Calculated elastic constant C12, shear modulus, density and elastic constant C11 for crystals of three elements

This table holds elastic constant C12, shear modulus, density and elastic constant C11 for 8 crystals of three elements. The values come from r2SCAN calculations run in the unnamed plane-wave code.

| crystal | structure | C12 (GPa) | shear modulus (GPa) | density (g/cm³) | C11 (GPa) |
|---|---|---|---|---|---|
| Y3InN4 | Pm-3m | 94 | 117.3 | 6.37 | 314.3 |
| NbNiMo2 | Heusler | 208 | 46.1 | 9.53 | 246.0 |
| BaSnO2 | P4mm | 87 | 23.4 | 6.42 | 96.3 |
| Ca3GeP | Pm-3m | 13 | 24.1 | 2.40 | 89.7 |
| Pb3Te2S | P-3m1 | 25 | 27.1 | 7.88 | 80.5 |
| BaCd2Sb2 | P-3m1 | 25 | 19.6 | 6.14 | 78.2 |
| ScInTe2 | R-3m | 18 | 22.9 | 5.59 | 66.1 |
| Hg4TeSe3 | P3m1 | 41 | 12.8 | 7.80 | 64.2 |

NbNiMo2 tops the table in density with 9.53 g/cm³, while Ca3GeP comes last with 2.40 g/cm³. Crystals with a higher elastic constant C12 mostly have a higher density as well. The tendency does not hold for Y3InN4 and Pb3Te2S. The elastic constant C12 of Y3InN4 is higher, at 94 GPa against 25 GPa, but its density is lower: 6.37 g/cm³ against 7.88 g/cm³.